Results for point defects in crystals that contain indium, outward shift of the neighbours, defect formation energy and maximum shift of a host atom

Here are calculated values for 10 point defects in crystals that contain indium, covering outward shift of the neighbours, defect formation energy and maximum shift of a host atom, obtained with PET-OMAD-S+D3(BJ) using UPET 0.3.1.

```
crystal    crystal structure                                                                          defect  mean outward shift of neighbours (Å)  defect formation energy (eV)  max. shift of a host atom (Å)
AlGa2InO6                 R3                                             In-on-Al antisite, cell of 40 atoms                                   0.2                           4.2                           0.23
InAlSb2                I-42d                                                    In vacancy, cell of 31 atoms                                  -0.5                           2.3                           0.52
In4Se3S                 P3m1                                      Se vacancy (site 2 of 3), cell of 31 atoms                                  -0.3                           2.3                           0.34
GaIn3Sb4                Amm2                                                    Ga vacancy, cell of 31 atoms                                  -0.4                           1.9                           0.53
In2AsP                    Pm                                      As vacancy (site 3 of 3), cell of 23 atoms                                  -0.3                           2.2                           0.47
AlGaInSb3               P3m1                                                    In vacancy, cell of 23 atoms                                  -0.5                           1.8                           0.58
GaIn2N3                   Pm                                       N vacancy (site 4 of 6), cell of 23 atoms                                   0.0                           1.8                           0.21
InAgSe2                I-42d                                                    In vacancy, cell of 31 atoms                                  -0.4                           3.2                           0.44
GaInN2                   R3m                             N vacancy (next to 3 Ga and 1 In), cell of 27 atoms                                   0.0                           2.2                           0.33
GaInS2                 P-3m1  Ga-on-In antisite, +0.75% biaxial strain in the (0001) plane, cell of 32 atoms                                  -0.1                          -0.3                           0.17
```

The outward shift of the neighbours and the maximum shift of a host atom broadly run against each other here: where the first is larger, the second is usually smaller. This does not hold for the In-on-Al antisite in AlGa2InO6 and the Ga-on-In antisite in GaInS2: the outward shift of the neighbours of the In-on-Al antisite in AlGa2InO6 is larger (0.2 Å compared with -0.1 Å), but its maximum shift of a host atom is larger, 0.23 Å against 0.17 Å. The maximum shift of a host atom spans from 0.17 Å for the Ga-on-In antisite in GaInS2 up to 0.58 Å for the In vacancy in AlGaInSb3. The mean maximum shift of a host atom is 0.54 Å over the 3 crystals that contain antimony and 0.31 Å over the others. All defects here are neutral, with energies given for atoms exchanged with the pure elements.